Mean nearest-neighbour distance and density for a set of crystals that contain oxygen

The mean nearest-neighbour distance and density given here for 8 crystals that contain oxygen are calculated values (MACE-MPA-0, MACE).

| crystal | structure | mean nearest-neighbour distance (Å) | density (g/cm³) |
|---|---|---|---|
| LaBiTe2O | P4/nmm | 2.7645 | 6.9 |
| Li2PdO2 | Immm | 1.9895 | 4.7 |
| NbPb2SbO6 | Pmm2 | 2.0592 | 7.2 |
| AgAuO2 | P-3m1 | 2.3232 | 10.1 |
| RbScRu2O6 | I-42m | 2.0821 | 5.9 |
| BaCO3 | P6_3/mmc | 1.5964 | 4.5 |
| ScAl4Ga2InO12 | Pm | 1.8726 | 4.5 |
| P2Te2O | P4/nmm | 2.4714 | 5.3 |

With 2.7645 Å, the mean nearest-neighbour distance of LaBiTe2O is the largest in the set. With 1.5964 Å, that of BaCO3 is the smallest. Crystals with a higher density tend to have a larger mean nearest-neighbour distance, although not without exception. An exception is NbPb2SbO6: its density is higher than that of P2Te2O (7.2 g/cm³ against 5.3 g/cm³), yet its mean nearest-neighbour distance is smaller (2.0592 Å against 2.4714 Å).

Calculations of this kind do not establish whether all of these crystals can be synthesized. Some of them exist only as computed structures.